## Calculated maximum shift of a host atom, outward shift of the neighbours and defect formation energy of antimony vacancies

Each of the 13 antimony vacancies in this table comes with its maximum shift of a host atom, outward shift of the neighbours and defect formation energy, as calculated with PBEsol in the unnamed plane-wave code.

| crystal | crystal structure | defect | max. shift of a host atom (Å) | mean outward shift of neighbours (Å) | defect formation energy (eV) |
|---|---|---|---|---|---|
| SrCuSb | P6_3/mmc | Sb vacancy, cell of 23 atoms | 0.1 | 0.05 | 3.578 |
| Mg6GaSb | Pmm2 | Sb vacancy, cell of 31 atoms | 0.2 | -0.06 | 1.298 |
| CaHfAg2Sb4 | P4mm | Sb vacancy (next to 2 Ca, 2 Hf and 6 Sb), cell of 31 atoms | 0.2 | -0.06 | 0.544 |
| Ba2LaSbO6 | R-3 | Sb vacancy, cell of 39 atoms | 0.3 | 0.25 | 12.696 |
| MnCoSb6 | C2/m | Sb vacancy (site 1 of 4), cell of 31 atoms | 0.4 | -0.03 | 2.578 |
| Na2SrCdSb2 | Pmc2_1 | Sb vacancy (next to 2 Cd, 6 Na and 1 Sr), cell of 23 atoms | 0.4 | -0.02 | 1.930 |
| Ga2SbAs | R3m | Sb vacancy, cell of 27 atoms | 0.7 | -0.36 | 2.207 |
| AlGaSbP | Cm | Sb vacancy, −1.5% biaxial strain in the (10-10) plane, cell of 35 atoms | 0.7 | -0.37 | 1.885 |
| In4BSb3As2 | R3m | Sb vacancy (next to 4 In), cell of 29 atoms | 0.7 | -0.55 | 1.162 |
| AlGaInSb3 | Cm | Sb vacancy (next to 1 Al, 1 Ga and 2 In), cell of 35 atoms | 0.7 | -0.33 | 2.502 |
| Al6InSb7 | R3m | Sb vacancy (site 6 of 7), cell of 41 atoms | 0.8 | -0.33 | 3.225 |
| GaIn4Sb5 | R3m | Sb vacancy (site 2 of 5), cell of 29 atoms | 0.8 | -0.54 | 2.247 |
| Al3In3Sb5As | Pmm2 | Sb vacancy (site 1 of 5), cell of 23 atoms | 0.9 | -0.28 | 2.493 |

Of all the crystals here, the Sb vacancy in Ba2LaSbO6 has the largest outward shift of the neighbours (0.25 Å) and the Sb vacancy in In4BSb3As2 the smallest (-0.55 Å). Look down the table and a trend appears: crystals whose maximum shift of a host atom is larger usually have an outward shift of the neighbours that is smaller. The trend does not hold for the Sb vacancy in Al3In3Sb5As and the Sb vacancy in In4BSb3As2. With 0.9 Å against 0.7 Å, the Sb vacancy in Al3In3Sb5As is the one whose maximum shift of a host atom is larger, but its outward shift of the neighbours is larger (-0.28 Å against -0.55 Å). Averaged over the 5 crystals that contain indium, the outward shift of the neighbours is -0.41 Å. Averaged over all the others, it is -0.07 Å.

Defect energies here describe neutral defects, where atoms are exchanged with the pure elements.